For 11 crystals of space group P2/m, r2SCAN calculations in VASP yield the maximum atomic spin moments shown in the table. These calculations use structures previously relaxed with PBE+D3(BJ). The calculations do not produce the mean atomic mass. The formula determines it.

| crystal | mean atomic mass (u) | max. spin moment of an atom (μB) |
|---|---|---|
| VPt3Te8 | 138.1 | 2.01 |
| VPtTe4 | 126.1 | 1.87 |
| HfVTe4 | 123.3 | 1.75 |
| VBiTe2Se2 | 112.2 | 1.59 |
| VPt3Se8 | 105.7 | 1.73 |
| MnPbI2Cl2 | 97.8 | 4.52 |
| VSnSe2S2 | 65.3 | 1.32 |
| VPtS4 | 62.4 | 1.34 |
| HfVS4 | 59.6 | 1.23 |
| VSn3S8 | 55.3 | 1.17 |
| VSnS4 | 49.6 | 1.20 |

At 4.52 μB, the maximum atomic spin moment of MnPbI2Cl2 is the largest in the set. VSn3S8 has the smallest, 1.17 μB. Crystals with a larger maximum atomic spin moment mostly have a higher mean atomic mass as well. One exception is MnPbI2Cl2 compared with HfVTe4. Its maximum atomic spin moment is larger (4.52 μB against 1.75 μB), while its mean atomic mass is lower (97.8 u against 123.3 u). Crystals that contain sulfur, 5 in all, average 1.25 μB in maximum atomic spin moment, against 2.25 μB for the remainder.